Calculated values of net spin moment per atom and formation energy across crystals that contain iron

We compute the net spin moment per atom and formation energy of 15 crystals that contain iron with PBE, using Quantum ESPRESSO 7.5, and collect the results in the table below. The mean atomic mass does not come from the calculations but follows directly from the formula.

```
crystal      structure  mean atomic mass (u)  net moment per atom (μB)  formation energy (eV/atom)
LuFeBiO         P4/nmm                   114                      0.68                      -1.496
LaFeBiO         P4/nmm                   105                      0.70                      -1.453
Fe3CoNi4Pt4       Pmm2                   103                      1.27                      -0.160
Fe3Co2NiSn6       Cmmm                    88                      0.51                      -0.064
In2Fe3            R-3m                    79                      1.30                       0.132
MnFe2Ni7Pd2       Pmm2                    66                      1.23                      -0.095
Li2InFeSe4       I-4m2                    63                      0.00                      -0.619
Mn2FeCo9        P4/mmm                    58                      1.80                       0.075
MnFe2CoNi8        P4mm                    58                      1.27                      -0.105
Mn2Fe4CoNi        Pmmm                    56                      2.15                       0.043
Fe5Ni             Cmmm                    56                      2.28                      -0.001
AlGa2Fe9        I4/mmm                    56                      1.62                      -0.120
FeCo2MoP2        P-62m                    55                      0.44                      -0.555
FeNiO2           Fd-3m                    37                      1.06                      -0.588
Al2FeF9          P-3m1                    23                      0.42                      -3.143
```

A higher formation energy mostly goes with a larger net spin moment per atom in this set. One exception is Fe3Co2NiSn6: its formation energy is higher than that of Fe3CoNi4Pt4 (-0.064 eV/atom against -0.160 eV/atom), yet its net spin moment per atom is smaller (0.51 μB against 1.27 μB). Of all entries, Fe5Ni shows the largest net spin moment per atom, at 2.28 μB, while Li2InFeSe4 shows the smallest net spin moment per atom, at 0.00 μB. We split the table into the 4 crystals that contain manganese and the others. Their mean net spin moment per atom is 1.61 μB and 0.93 μB, respectively.